The following table holds the ionisation energy, minimum direct gap and electron affinity of 17 films with (010) faces. All values come from calculations with HSE06 in VASP 6.6.1. We take the crystal structures as relaxed with PBE and do not relax them again.

| crystal | crystal structure | film | ionisation energy (eV) | minimum direct gap (eV) | electron affinity (eV) |
|---|---|---|---|---|---|
| SiGe2C3(010) | Cm | 6.4 Å | 5.01 | 1.1 | 4.34 |
| ZnHg2Te3(010) | Imm2 | 13.7 Å | 5.45 | 1.2 | 4.27 |
| AgBiS(010) | Pnma | 6.6 Å | 5.22 | 1.3 | 4.12 |
| In3AsP2(010) | Imm2 | 12.8 Å | 5.43 | 1.4 | 4.01 |
| Sc2GeTe2Se2(010) | Imm2 | 8.7 Å | 5.26 | 1.5 | 3.82 |
| Sb2Te2Se(010) | Cm | 8.4 Å | 5.32 | 1.6 | 3.89 |
| Si4SeO7(010) | – | 9 Å, Se at the surface | 6.32 | 1.7 | 4.59 |
| Al3SbAsP(010) | Imm2 | 4.1 Å | 5.50 | 2.1 | 3.40 |
| Al4InAs2P3(010) | Cm | 4.0 Å | 6.19 | 2.9 | 3.40 |
| ScGaN2(010) | Pmmn | 9.0 Å | 4.77 | 3.1 | 1.93 |
| SiO2(010) | – | 9 Å, O at the surface | 7.71 | 3.2 | 4.48 |
| AlBN2(010) | – | 10 Å, Al at the surface | 6.00 | 3.3 | 2.78 |
| HfPbS3(010) | Pnma | 3.8 Å | 7.03 | 3.3 | 3.76 |
| SrCO3(010) | Pnma | 10.3 Å | 7.28 | 5.2 | 2.08 |
| LaBO3(010) | P2_1/m | 7.7 Å | 7.31 | 5.3 | 2.01 |
| KCdCl3(010) | Pnma | 4.1 Å | 8.52 | 5.6 | 2.89 |
| PbF2(010) | Pnma | 7.8 Å | 7.68 | 5.7 | 2.00 |

The largest value of the ionisation energy belongs to KCdCl3(010) (8.52 eV) and the smallest to ScGaN2(010) (4.77 eV). Sorting by ionisation energy, we find that the minimum direct gap mostly rises along with it. ZnHg2Te3(010) departs from this tendency. Its ionisation energy is higher than that of ScGaN2(010) (5.45 eV against 4.77 eV), but its minimum direct gap is smaller (1.2 eV against 3.1 eV). The mean ionisation energy is 7.16 eV among the 4 crystals that contain oxygen and 5.95 eV among the others.